Here you will find 7 crystals of space group Immm with their lattice parameter b and density of states near the Fermi level, each value calculated using SCAN as implemented in VASP 6.6.1.

```
crystal   b (Å)  DOS within 0.2 eV of the Fermi level (states/eV per atom)
Ba2CuO3    4.11                                                      0.114
LiSi       5.48                                                      0.159
Nb2NiSi2   5.04                                                      0.262
In3As2N    5.44                                                      0.238
Nb2PtSi2   5.18                                                      0.324
In3Sb2N    5.30                                                      0.316
LiGe       5.44                                                      0.162
```

In this table the density of states near the Fermi level and the lattice parameter b show no clear relation to each other. Of all entries, Nb2PtSi2 has the highest density of states near the Fermi level (0.324 states/eV per atom) and Ba2CuO3 has the lowest density of states near the Fermi level (0.114 states/eV per atom).